The table lists the mean nearest-neighbour distance and density of states near the Fermi level of 14 crystals that contain nickel, calculated with r2SCAN+rVV10 in the unnamed code.

| crystal | structure | mean nearest-neighbour distance (Å) | DOS within 0.2 eV of the Fermi level (states/eV per atom) |
|---|---|---|---|
| NiCu2Pt | P4/mmm | 2.565 | 1.07 |
| Ni2SeS | P-6m2 | 2.403 | 0.63 |
| ZrNi | Cmcm | 2.631 | 0.55 |
| In3Ni2Ag | Cmmm | 2.644 | 0.48 |
| In3Ni2Au | Cmmm | 2.649 | 0.48 |
| Al3CoNiCu | Amm2 | 2.396 | 0.46 |
| MnFe3Ni2Pt2 | Pmmm | 2.560 | 0.46 |
| Ga4Ni3 | C2/m | 2.397 | 0.44 |
| NiAuSn6Bi2 | C2 | 2.743 | 0.43 |
| In3Ni2Cu | Cmmm | 2.604 | 0.42 |
| Al3NiRh2 | P4/mmm | 2.531 | 0.39 |
| MnNi4Ge3 | Im-3m | 2.504 | 0.39 |
| InNiSb | half-Heusler | 2.680 | 0.33 |
| Al3NiAg2 | P4/mmm | 2.625 | 0.19 |

Knowing the mean nearest-neighbour distance of a crystal in this table says little about its density of states near the Fermi level. Averaged over the 3 crystals that contain copper, the density of states near the Fermi level is 0.65 states/eV per atom. The remaining crystals average 0.43 states/eV per atom.

For ZrNi and Al3NiAg2, the mean nearest-neighbour distance is close (2.631 Å, 2.625 Å), while the density of states near the Fermi level is not (0.55 states/eV per atom, 0.19 states/eV per atom). The highest density of states near the Fermi level belongs to NiCu2Pt, the lowest to Al3NiAg2.